### A table of crystals that contain germanium and their mean nearest-neighbour distance, formation energy and minimum direct gap

The table below lists the mean nearest-neighbour distance, formation energy and minimum direct gap of 13 crystals that contain germanium. All values were calculated with r2SCAN in VASP.

\begin{tabular}{lrrr}
\hline
crystal & mean nearest-neighbour distance (Å) & formation energy (eV/atom) & minimum direct gap (eV) \\
\hline
Ge6Te3Se2S (C2/m) & 2.821 & -0.050 & 0.302 \\
Si6Ge5C (Cm) & 2.186 & 0.104 & 0.585 \\
SiGeSn2 (P-4m2) & 2.620 & 0.093 & 0.280 \\
CuAgHgGeS4 (I-4) & 2.332 & -0.337 & 0.274 \\
Si5Ge7 (R3) & 2.388 & 0.026 & 0.669 \\
SiGe2 (Pm) & 2.400 & 0.016 & 0.835 \\
MgGeP2 (I-42d) & 2.382 & -0.400 & 1.736 \\
Ti2NiPtGe2 (P-4m2) & 2.476 & -0.848 & 0.743 \\
Si2Ge3Sn (Pmn2\_1) & 2.422 & 0.053 & 0.245 \\
SiGeSn4N8 (Pm) & 1.891 & -0.072 & 1.280 \\
Ge3SnO8 (P2) & 1.887 & -1.816 & 2.374 \\
LaGe2BiO6 (R-3m) & 2.009 & -1.668 & 1.349 \\
SrGe2O5 (P-1) & 1.867 & -2.289 & 3.138 \\
\hline
\end{tabular}

The formation energy runs from -2.289 eV/atom for SrGe2O5 up to 0.104 eV/atom for Si6Ge5C. The minimum direct gap and the formation energy tend to move in opposite directions: where the minimum direct gap is larger, the formation energy is mostly lower.

Si5Ge7 and CuAgHgGeS4 go against this. With 0.669 eV, Si5Ge7 has the larger minimum direct gap (for CuAgHgGeS4 it is 0.274 eV), but the formation energy of Si5Ge7, 0.026 eV/atom, is higher than that of CuAgHgGeS4, -0.337 eV/atom. We find the same kind of exception for Si6Ge5C and Si2Ge3Sn. With 0.585 eV, Si6Ge5C has the larger minimum direct gap, while Si2Ge3Sn has 0.245 eV. The formation energy of Si6Ge5C, however, is higher: 0.104 eV/atom against 0.053 eV/atom for Si2Ge3Sn.